Below are elastic constant C44, shear modulus, elastic constant C12 and minimum optical phonon frequency of 12 crystals of three elements. We calculated them with UPET at the PET-OMat-S level.

```
crystal    structure  C44 (GPa)  shear modulus (GPa)  C12 (GPa)  min. optical phonon at Γ (cm⁻¹)
Ti4Pd7Ge6      Im-3m      40.33                38.89     114.97                            -75.2
LiAuI2           R3m       4.86                 6.24      21.03                             17.4
Pb7Se3S4        R-3m      38.59                24.72      26.62                             20.7
Cd6SnSe7      I4/mmm      24.34                27.48      41.93                             25.7
In4Sb3As       P-43m      25.75                18.82      29.39                             34.7
CuAg2Ru         P3m1      31.79                47.11     127.28                             51.4
HfTiGe2       P4/mmm      12.74                35.31     132.87                             79.3
Al4SbAs3       P-43m      45.96                35.80      45.53                             80.2
Mn3Ru3Sn2       P4mm      90.26                50.77      58.61                             85.4
Al6Co2Ni       P-3m1      43.45                42.67      83.24                             96.8
HfTa3C4       P4/mmm     153.91               186.98     217.00                            109.5
B3PN2          I-4m2     234.73               206.55      68.99                            315.8
```

Of all entries, B3PN2 has the highest minimum optical phonon frequency, 315.8 cm⁻¹. Ti4Pd7Ge6 has the lowest one, -75.2 cm⁻¹. A higher minimum optical phonon frequency mostly goes with a higher shear modulus here. Compare In4Sb3As (minimum optical phonon frequency 34.7 cm⁻¹, shear modulus 18.82 GPa) with Ti4Pd7Ge6 (minimum optical phonon frequency -75.2 cm⁻¹, shear modulus 38.89 GPa). Here the crystal with the higher minimum optical phonon frequency has the lower shear modulus.

A negative frequency in the table below is an imaginary one. Its presence tells us the structure cannot stay in this form.